**Volume per atom, minimum optical phonon frequency, basal-plane lattice thermal conductivity at 300 K and formation energy of crystals of space group P3m1**

The table lists the volume per atom, minimum optical phonon frequency, basal-plane lattice thermal conductivity at 300 K and formation energy of 7 crystals of space group P3m1, calculated with PBEsol in the unnamed plane-wave code.

```
crystal	volume per atom (Å³)	min. optical phonon at Γ (cm⁻¹)	basal-plane lattice thermal conductivity at 300 K (W/(m K))	formation energy (eV/atom)
Cd2HgSe3	28.378	23.9	2.3	-0.45
Cd3Te2S	30.833	25.1	3.6	-0.43
Zn2CdO3	13.083	29.0	11.9	-1.28
InCuSe2	24.015	31.7	5.5	-0.35
Ga2InSbAs2	26.491	32.0	8.0	-0.14
AlGaInSb3	30.737	33.0	13.3	-0.09
AlIn2As3	26.306	38.6	17.8	-0.25
```

When we move to crystals whose basal-plane lattice thermal conductivity at 300 K is higher, the minimum optical phonon frequency mostly becomes higher too. Zn2CdO3 runs against this tendency: its basal-plane lattice thermal conductivity at 300 K is higher than that of InCuSe2 (11.9 W/(m K) against 5.5 W/(m K)), yet its minimum optical phonon frequency is lower (29.0 cm⁻¹ against 31.7 cm⁻¹).

The mean basal-plane lattice thermal conductivity at 300 K is 11.2 W/(m K) among the 4 crystals that contain indium, compared with 5.9 W/(m K) among the others. Of all entries, AlIn2As3 has the highest basal-plane lattice thermal conductivity at 300 K, at 17.8 W/(m K), and Cd2HgSe3 the lowest basal-plane lattice thermal conductivity at 300 K, at 2.3 W/(m K).